Table of volume per atom, band gap and density for crystals that contain fluorine

The table lists volume per atom, band gap and density for 9 crystals that contain fluorine, calculated with SCAN in GPAW. The mean atomic mass is fixed by the formula and is not a result of the runs.

| crystal | structure | volume per atom (Å³) | band gap (eV) | mean atomic mass (u) | density (g/cm³) |
|---|---|---|---|---|---|
| RbF | P6_3/mmc | 27.3 | 5.45 | 52.2 | 3.2 |
| Na3InF6 | Fm-3m | 14.7 | 5.63 | 29.8 | 3.4 |
| CsKNiF6 | F-43m | 16.6 | 2.62 | 38.3 | 3.8 |
| BaLiF3 | cubic perovskite | 12.6 | 7.35 | 40.3 | 5.3 |
| RbF | zinc blende | 30.0 | 5.28 | 52.2 | 2.9 |
| InF | rock salt | 20.4 | 1.14 | 66.9 | 5.5 |
| K2SiF6 | Fm-3m | 14.3 | 8.53 | 24.5 | 2.8 |
| Li2ZrF6 | P-31m | 10.9 | 7.63 | 24.3 | 3.7 |
| TlF | rock salt | 21.2 | 2.25 | 111.7 | 8.7 |

A higher mean atomic mass generally goes with a larger volume per atom here, though not in every case. One exception: the mean atomic mass of BaLiF3 is higher than that of Na3InF6, 40.3 u against 29.8 u, yet its volume per atom, 12.6 Å³, is smaller than 14.7 Å³.

TlF and RbF (zinc blende) give another counterexample. The mean atomic mass of TlF, 111.7 u, is higher than the 52.2 u of RbF (zinc blende), while the volume per atom of TlF, 21.2 Å³, is smaller than the 30.0 Å³ of RbF (zinc blende). Volume per atom spans from 10.9 Å³ for Li2ZrF6 to 30.0 Å³ for RbF (zinc blende).